### Table of elastic constant C33 and product of resistivity and mean free path for crystals of three elements

For 9 crystals of three elements, the elastic constant C33 and product of resistivity and mean free path were calculated with PBE in VASP. The results are listed in the table below.

```
crystal	C33 (GPa)	resistivity × mean free path (×10⁻¹⁶ Ω m²)
TaMoN (R3m)	426.63	9.52
Al2PtRh (P4/mmm)	304.49	9.83
Al2CuIr (P4/mmm)	197.51	13.16
TiTaMo2 (P4/mmm)	268.34	5.02
Al2CuRu (P4/mmm)	227.19	12.38
AlMoN2 (P3m1)	478.27	10.64
FeCoNi (I4mm)	253.27	6.62
TaNbN (P3m1)	416.81	10.23
AlWN2 (P3m1)	551.35	12.00
```

The product of resistivity and mean free path ranges from 5.02 ×10⁻¹⁶ Ω m² for TiTaMo2 to 13.16 ×10⁻¹⁶ Ω m² for Al2CuIr. Sorted by product of resistivity and mean free path, the crystals show no systematic order in elastic constant C33. The 5 crystals that contain aluminium have a mean product of resistivity and mean free path of 11.60 ×10⁻¹⁶ Ω m². For the others the mean is 7.85 ×10⁻¹⁶ Ω m².